Table of mean nearest-neighbour distance, elastic constant C44 and bulk modulus for crystals that contain indium

This page collects the mean nearest-neighbour distance, elastic constant C44 and bulk modulus of 13 crystals that contain indium, as calculated with HSE06 in the unnamed plane-wave code. Unlike the other columns, the mean atomic mass comes straight from the formula rather than from the calculations.

```
crystal        structure  mean atomic mass (u)  mean nearest-neighbour distance (Å)  C44 (GPa)  bulk modulus (GPa)
KInSe2              R-3m                  78.0                               2.9156       20.5               40.10
GaIn3Sb2P2           R3m                  90.0                               2.5778       26.7               56.89
In4CuPd           P4/mmm                 104.9                               2.7534       33.1               71.82
In2Ni             P4/mmm                  96.1                               2.6701       30.0               89.23
InNiSn            I4/mmm                  97.4                               2.6953       42.2               89.82
In2Rh       antifluorite                 110.8                               2.7359       31.6              105.38
In2Rh             P4/mmm                 110.8                               2.7393       40.2              108.83
InNi4Ge3           Im-3m                  70.9                               2.5766       15.9              144.39
InNi2Au           P4/mmm                 107.3                               2.6882       94.1              156.93
InMo3             P4/mmm                 100.7                               2.7197      114.7              176.45
In3BN4             P-43m                  51.4                               1.8326      113.9              182.71
GaIn4N5             R-3m                  59.9                               2.2668      104.1              199.89
InIrO4            I4_1md                  61.8                               1.9381       82.5              217.90
```

On the whole, crystals with a higher bulk modulus also have a higher elastic constant C44, though the trend is not strict. One exception is InNi4Ge3 against In4CuPd: InNi4Ge3 has the higher bulk modulus (144.39 GPa against 71.82 GPa), yet its elastic constant C44 is lower, at 15.9 GPa compared with 33.1 GPa.

Likewise, InIrO4 and InMo3 do not follow the trend. The bulk modulus of InIrO4 is higher, at 217.90 GPa against 176.45 GPa for InMo3, yet the elastic constant C44 of InIrO4, 82.5 GPa, is lower than that of InMo3, 114.7 GPa. The bulk modulus is highest for InIrO4 and lowest for KInSe2, at 217.90 GPa and 40.10 GPa respectively.